**Calculated distance to the site's neighbours and change in volume per atom of point defects in crystals that contain hafnium**

We report the distance to the site's neighbours and change in volume per atom of 8 point defects in crystals that contain hafnium. The values were obtained from PET-OMat-S calculations in UPET 0.3.1.

| crystal | crystal structure | defect | mean distance to neighbours (Å) | change in volume (%) |
|---|---|---|---|---|
| ZrHf4N5 | I4/m | 20% Cl | 2.5299 | 10.534 |
| HfO2 | P4_2/nmc | 12.5% N, +1% biaxial strain in the (001) plane | 2.1481 | 2.820 |
| HfSn3O8 | C222 | 12.5% N | 2.1444 | 1.426 |
| Sr2HfSnO6 | I4/m | In-doped, cell of 40 atoms | 2.1524 | 0.815 |
| HfGeO4 | I4_1/a | 12.5% Al | 1.8158 | 0.147 |
| HfTi3Si2Ge2 | Pm | 16.7% Ta | 2.7340 | 0.146 |
| Zr5Hf3N8 | P-6m2 | 16.7% Ti | 2.2207 | -1.019 |
| ZrHfC2 | P4/mmm | 25% O | 2.3547 | -1.621 |

The largest distance to the site's neighbours in the table belongs to HfTi3Si2Ge2 with 16.7% Ta, at 2.7340 Å, and the smallest distance to the site's neighbours to HfGeO4 with 12.5% Al, at 1.8158 Å. No consistent trend connects the change in volume per atom with the distance to the site's neighbours in this table.